Listed are 12 crystals that contain gold with their formation energy and elastic constant C13, all computed at the MACE-MPA-0 level in MACE. These calculations say nothing about whether every crystal listed can be made. Some of them exist only on paper.

| crystal | structure | formation energy (eV/atom) | C13 (GPa) |
|---|---|---|---|
| RbAu3Se2 | P-3m1 | −0.454 | 7 |
| Li4Au2SnPb | R3m | −0.466 | 27 |
| Sr4Au3PtAs4 | P6_3/mmc | −0.955 | 29 |
| InAuSb2 | P3m1 | 0.000 | 32 |
| In2AgAu2 | P-3m1 | −0.170 | 46 |
| In4AuPt | R-3m | −0.377 | 47 |
| AuSn3 | I4/mmm | 0.031 | 59 |
| AuPO2 | R-3m | −0.445 | 88 |
| Al2Cu2Ag2Au3 | P3m1 | −0.140 | 88 |
| Ni4Ag2Au3Sn3 | P-3m1 | −0.052 | 90 |
| AlInAu6 | P4/mmm | −0.147 | 106 |
| Fe2Co2Au3Pt | P4mm | 0.052 | 118 |

- Fe2Co2Au3Pt has the highest formation energy in the table (0.052 eV/atom), Sr4Au3PtAs4 the lowest formation energy (−0.955 eV/atom).
- The formation energy mostly follows the elastic constant C13, being higher in crystals whose elastic constant C13 is higher.
- Against this, AuPO2 has a higher elastic constant C13 than InAuSb2 (88 GPa against 32 GPa) but a lower formation energy (−0.445 eV/atom against 0.000 eV/atom).